Given below are formation energy, density and Young's modulus of 6 crystals of space group Cmcm that contain silver, as calculated with PET-OMat-S using UPET.

```
crystal,formation energy (eV/atom),density (g/cm³),Young's modulus (GPa)
Hf2Ag,0.0778,12.643,94
TiAlAg2,-0.0906,7.128,108
NiAgAu2Sn2,-0.0966,11.057,44
CuAgAu2Sn2,-0.1011,11.164,55
K2AgBi,-0.3323,4.398,21
Li2AgSb,-0.4177,4.868,42
```

A higher density mostly goes with a higher formation energy here. Compare CuAgAu2Sn2 (density 11.164 g/cm³, formation energy -0.1011 eV/atom) with TiAlAg2 (density 7.128 g/cm³, formation energy -0.0906 eV/atom). CuAgAu2Sn2 has the higher density, yet the lower formation energy. At 12.643 g/cm³, the density of Hf2Ag is the highest in the table. The lowest is that of K2AgBi, at 4.398 g/cm³.